Electron affinity, band gap and ionisation energy of films with (11-20) faces that contain phosphorus from calculation

Calculations with PBEsol in the unnamed code supplied the electron affinity, band gap and ionisation energy shown here for 10 films with (11-20) faces that contain phosphorus.

| crystal | crystal structure | film | electron affinity (eV) | band gap (eV) | ionisation energy (eV) |
|---|---|---|---|---|---|
| AlP(11-20) | wurtzite | 13.5 Å | 4.1 | 1.67 | 5.74 |
| AlInP2(11-20) | P3m1 | 6.0 Å | 4.5 | 1.10 | 5.61 |
| AlGaInP3(11-20) | P3m1 | 5.9 Å | 5.0 | 0.52 | 5.48 |
| Al2In2P3N(11-20) | P3m1 | 5.8 Å | 4.3 | 1.08 | 5.42 |
| Al3GaP2N2(11-20) | P3m1 | 7.0 Å | 3.9 | 1.41 | 5.35 |
| AlIn4Sb2P3(11-20) | R3m | 4.3 Å | 3.7 | 1.58 | 5.24 |
| Ga3SbAsP(11-20) | P3m1 | 4.1 Å | 3.8 | 1.45 | 5.20 |
| In2TlP3(11-20) | P3m1 | 6.3 Å | 4.5 | 0.59 | 5.13 |
| Ga5As3P2(11-20) | R3m | 7.9 Å | 4.1 | 0.98 | 5.11 |
| AlB2AsP2(11-20) | P3m1 | 6.7 Å | 4.8 | 0.27 | 5.03 |

Among all entries, AlP(11-20) shows the largest band gap (1.67 eV) and AlB2AsP2(11-20) the smallest (0.27 eV). Crystals with a larger electron affinity mostly have a smaller band gap, though there are exceptions. AlP(11-20) and Ga3SbAsP(11-20) run against this tendency: AlP(11-20) has the larger electron affinity of the two (4.1 eV against 3.8 eV), yet its band gap is larger (1.67 eV against 1.45 eV).